**Longitudinal speed of sound and elastic constant C11 of crystals of space group P-43m that contain arsenic**

For this table we took 15 crystals of space group P-43m that contain arsenic and ran PBE calculations in VASP to get their longitudinal speed of sound and elastic constant C11.

| crystal | longitudinal speed of sound (km/s) | C11 (GPa) |
|---|---|---|
| In4AsP3 | 4.484 | 83.02 |
| GaIn3As4 | 4.091 | 76.19 |
| Al4Sb3As | 4.854 | 82.07 |
| In4AsN3 | 4.750 | 124.70 |
| In4Sb3As | 3.483 | 57.03 |
| Sn3As4 | 3.399 | 54.36 |
| Ge3As4 | 4.076 | 76.44 |
| Zr4Co4Sb3As | 5.553 | 266.09 |
| Ga3BAs4 | 5.188 | 121.19 |
| Al4SbAs3 | 5.419 | 95.39 |
| Si3As4 | 5.151 | 95.80 |
| Al4AsP3 | 7.223 | 119.95 |
| Ga3AlAs4 | 4.997 | 101.38 |
| Y2Mg3As4 | 4.460 | 76.98 |
| Al4As3P | 6.185 | 109.19 |

Al4AsP3 stood out with the highest longitudinal speed of sound of the set, 7.223 km/s, and Sn3As4 with the lowest longitudinal speed of sound, 3.399 km/s. We saw longitudinal speed of sound follow elastic constant C11 in the main, so that a higher elastic constant C11 usually went with a higher longitudinal speed of sound. One exception was In4AsN3 against Al4SbAs3. In4AsN3 had the higher elastic constant C11 (124.70 GPa against 95.39 GPa), yet its longitudinal speed of sound was lower, 4.750 km/s against 5.419 km/s. Among the 3 crystals that contain phosphorus, the average longitudinal speed of sound was 5.964 km/s, against 4.618 km/s among all the others. With almost equal elastic constants C11 (121.19 GPa for Ga3BAs4, 119.95 GPa for Al4AsP3), the two still differed clearly in longitudinal speed of sound, 5.188 km/s against 7.223 km/s. Going down the group in the series Si3As4 5.151 km/s, Ge3As4 4.076 km/s, Sn3As4 3.399 km/s, the longitudinal speed of sound fell at every step.